**On the density and mean nearest-neighbour distance of crystals that contain tin**

The table below lists the density and mean nearest-neighbour distance of 11 crystals that contain tin, as they were calculated with WC in GPAW 26.7.0. Unlike the other columns, the mean atomic mass was not calculated but taken from the chemical formula.

| crystal | mean atomic mass (u) | density (g/cm³) | mean nearest-neighbour distance (Å) |
|---|---|---|---|
| AuSn (rock salt) | 157.84 | 11.58 | 2.824 |
| SnSiO4 (I-4) | 35.13 | 3.25 | 1.690 |
| ScAuSn (half-Heusler) | 120.21 | 9.02 | 2.783 |
| Rh7Sn (Fm-3m) | 104.89 | 12.13 | 2.728 |
| Al3Sn (Pm-3n) | 49.91 | 4.20 | 2.782 |
| Ta3Sn (Cu3Au type) | 165.39 | 14.98 | 2.960 |
| SiSn (Imm2) | 73.40 | 4.31 | 2.476 |
| PbSnS2 (R-3m) | 97.51 | 6.58 | 2.892 |
| HfSnO4 (P-4m2) | 60.20 | 8.91 | 2.042 |
| ZnSnSb2 (I-42d) | 106.90 | 5.74 | 2.671 |
| SnO2 (P4_2/mnm) | 50.24 | 6.89 | 2.062 |

The largest mean nearest-neighbour distance in the table was that of Ta3Sn, 2.960 Å, and the smallest was that of SnSiO4, 1.690 Å. Crystals with a larger mean nearest-neighbour distance tended to have a higher mean atomic mass as well. This did not hold for Al3Sn and SiSn. The mean nearest-neighbour distance of Al3Sn was larger (2.782 Å against 2.476 Å), while its mean atomic mass was lower (49.91 u against 73.40 u). Although AuSn and Al3Sn hardly differed in mean nearest-neighbour distance (2.824 Å against 2.782 Å), they differed clearly in mean atomic mass, which was 157.84 u for AuSn and 49.91 u for Al3Sn.